**Crystals that contain lutetium: Debye temperature and volume per atom**

Listed below are 10 crystals that contain lutetium, each with its Debye temperature and volume per atom, all calculated with PET-OMat-S+D3(BJ) as implemented in UPET 0.3.1.

```
crystal,structure,elastic Debye temperature (K),volume per atom (Å³)
LuTaO4,R-3m,497.5,10.9
LaLu3N4,Pm-3m,455.9,14.5
LuHO2,Pa-3,425.3,9.9
La3LuN4,Pm-3m,407.8,17.1
LuNiP,half-Heusler,374.8,16.0
LuNiSb,half-Heusler,325.8,19.7
LuNiBi,half-Heusler,274.3,21.0
LuVS4,I4_1/amd,270.9,22.5
Lu2CdS4,spinel,234.2,23.7
Lu2HgS4,spinel,224.3,23.9
```

The Debye temperature ranges from 224.3 K for Lu2HgS4 to 497.5 K for LuTaO4. As a rule, though with some exceptions, the crystals with a higher Debye temperature are those with a smaller volume per atom. LuTaO4 departs from this trend. Its Debye temperature is higher than that of LuHO2 (497.5 K against 425.3 K), yet its volume per atom is larger (10.9 Å³ against 9.9 Å³). The mean Debye temperature is 243.1 K among the 3 crystals that contain sulfur and 394.5 K among those that do not.